This entry holds the elastic constant C12 and Young's modulus of 19 crystals of space group Fm-3m, as calculated with PET-OMat-S in UPET.

<table>
<tr><th>crystal</th><th>C12 (GPa)</th><th>Young's modulus (GPa)</th></tr>
<tr><td>GaCu7</td><td>118.0</td><td>121.52</td></tr>
<tr><td>ZnWPb2O6</td><td>116.8</td><td>111.80</td></tr>
<tr><td>Cu7Ge</td><td>109.1</td><td>110.95</td></tr>
<tr><td>Ba2ZnTeO6</td><td>97.2</td><td>128.11</td></tr>
<tr><td>La2TiFeO6</td><td>89.8</td><td>192.26</td></tr>
<tr><td>Ba2MnWO6</td><td>87.8</td><td>157.30</td></tr>
<tr><td>Ga7Mo</td><td>71.4</td><td>20.83</td></tr>
<tr><td>Zn6Mo</td><td>64.4</td><td>133.87</td></tr>
<tr><td>FeCo8Se8</td><td>64.3</td><td>106.26</td></tr>
<tr><td>CrMoS6</td><td>35.1</td><td>56.54</td></tr>
<tr><td>CoSnF6</td><td>26.2</td><td>84.96</td></tr>
<tr><td>Rb2KAsF6</td><td>14.3</td><td>31.20</td></tr>
<tr><td>Rb2SiF6</td><td>13.3</td><td>19.84</td></tr>
<tr><td>SrMnF6</td><td>11.0</td><td>50.47</td></tr>
<tr><td>BaMnF6</td><td>10.7</td><td>38.21</td></tr>
<tr><td>K2ReI6</td><td>9.3</td><td>8.99</td></tr>
<tr><td>K2ReBr6</td><td>9.1</td><td>12.27</td></tr>
<tr><td>K2ReCl6</td><td>8.6</td><td>14.07</td></tr>
<tr><td>Rb2WI6</td><td>6.8</td><td>11.90</td></tr>
</table>

The Young's modulus is highest for La2TiFeO6, with 192.26 GPa, and lowest for K2ReI6, with 8.99 GPa. On the whole, the elastic constant C12 rises with the Young's modulus: where the Young's modulus is higher, the elastic constant C12 is mostly higher too. Compare La2TiFeO6 and GaCu7: Young's modulus 192.26 GPa and 121.52 GPa, elastic constant C12 89.8 GPa and 118.0 GPa. Here the crystal with the higher Young's modulus has the lower elastic constant C12, against the trend. The same kind of departure appears for Ba2MnWO6 and ZnWPb2O6. Here Ba2MnWO6 reaches a higher Young's modulus, 157.30 GPa as opposed to 111.80 GPa, and still its elastic constant C12 is lower, at 87.8 GPa compared with 116.8 GPa for ZnWPb2O6. The mean Young's modulus is 147.37 GPa for the 4 crystals that contain oxygen and 54.79 GPa for the rest. The series K2ReCl6 14.07 GPa, K2ReBr6 12.27 GPa, K2ReI6 8.99 GPa shows the Young's modulus decreasing with each step down the group.